Change in volume per atom, distance to the site's neighbours, substitution energy and density of states near the Fermi level of zirconium-doped crystals

Using r2SCAN as implemented in the unnamed code, we obtain the change in volume per atom, distance to the site's neighbours, substitution energy and density of states near the Fermi level of 8 zirconium-doped crystals, shown in the table.

```
crystal    crystal structure                      defect  change in volume (%)  mean distance to neighbours (Å)  substitution energy (eV)  DOS within 0.4 eV of the Fermi level (states/eV per atom)
RuO2                P4_2/mnm  Zr-doped, cell of 24 atoms                  3.08                             2.07                     -6.22                                                      0.590
Ti3TaSi4                Pmmm  Zr-doped, cell of 32 atoms                  1.01                             2.85                     -0.45                                                      0.545
FeNi3             Cu3Au type  Zr-doped, cell of 32 atoms                  2.58                             2.58                     -0.32                                                      0.573
NbSi2                 P6_422  Zr-doped, cell of 27 atoms                  1.40                             2.75                      0.13                                                      0.286
Ti                       hcp  Zr-doped, cell of 36 atoms                  1.00                             2.96                      0.24                                                      1.076
Ti2InN              P6_3/mmc  Zr-doped, cell of 32 atoms                  1.52                             2.22                      0.26                                                      0.507
HfTi3C2N2                 Pm  Zr-doped, cell of 32 atoms                  1.98                             2.22                      0.39                                                      0.295
ThAu                    Cmcm  Zr-doped, cell of 24 atoms                 -1.83                             2.97                      0.48                                                      0.940
```

Of all crystals listed, Zr-doped ThAu shows the largest distance to the site's neighbours, at 2.97 Å, while Zr-doped RuO2 shows the smallest, at 2.07 Å. In most cases, the crystal with the larger change in volume per atom has the smaller distance to the site's neighbours. Compared with Zr-doped Ti2InN, Zr-doped FeNi3 has a larger change in volume per atom (2.58 % against 1.52 %) but a larger distance to the site's neighbours (2.58 Å against 2.22 Å), contrary to the trend. We consider neutral defects only, and the energies assume atoms exchanged with the pure elements.